Using r2SCAN+rVV10 in the unnamed code, we calculated the volume per atom, density and formation energy of 12 crystals that contain aluminium, and the results are listed below. Mean atomic mass needs no calculation of the crystal. It is fixed by the formula.

| crystal | structure | volume per atom (Å³) | density (g/cm³) | mean atomic mass (u) | formation energy (eV/atom) |
|---|---|---|---|---|---|
| AlBO3 | R-3c | 7.87 | 3.62 | 17 | -3.015 |
| Al3O4 | Imma | 9.47 | 3.63 | 21 | -2.834 |
| ZnAlGaO4 | Imma | 9.80 | 5.47 | 32 | -2.502 |
| Al6Ni2PtRh3 | P4mm | 12.86 | 8.43 | 65 | -0.947 |
| Al2PtIr | Heusler | 13.86 | 13.22 | 110 | -0.915 |
| Al3Rh2 | P-3m1 | 15.18 | 6.27 | 57 | -0.860 |
| AlRh | WC type | 13.84 | 7.79 | 65 | -0.812 |
| Al6CoNi3Ru2 | Cmmm | 12.11 | 6.84 | 50 | -0.679 |
| Al2In4PN5 | P3m1 | 15.07 | 5.64 | 51 | -0.384 |
| Ti2AlMo | Heusler | 15.78 | 5.75 | 55 | -0.358 |
| Al3Co2 | P-3m1 | 13.28 | 4.97 | 40 | -0.350 |
| Al4In2Sb3N3 | P3m1 | 18.63 | 5.53 | 62 | -0.333 |

There is a general tendency for the volume per atom to be larger in crystals whose formation energy is higher. Counterexample: Al3Co2, formation energy -0.350 eV/atom, volume per atom 13.28 Å³, against Al3Rh2, formation energy -0.860 eV/atom, volume per atom 15.18 Å³. The formation energy is higher for Al3Co2, the volume per atom smaller. Likewise, the formation energy of Al6CoNi3Ru2 (-0.679 eV/atom) is higher than that of Al2PtIr (-0.915 eV/atom), yet the volume per atom of Al6CoNi3Ru2 is smaller, at 12.11 Å³ against 13.86 Å³. At the top end of the formation energy range sits Al4In2Sb3N3 with -0.333 eV/atom, and at the bottom end sits AlBO3 with -3.015 eV/atom.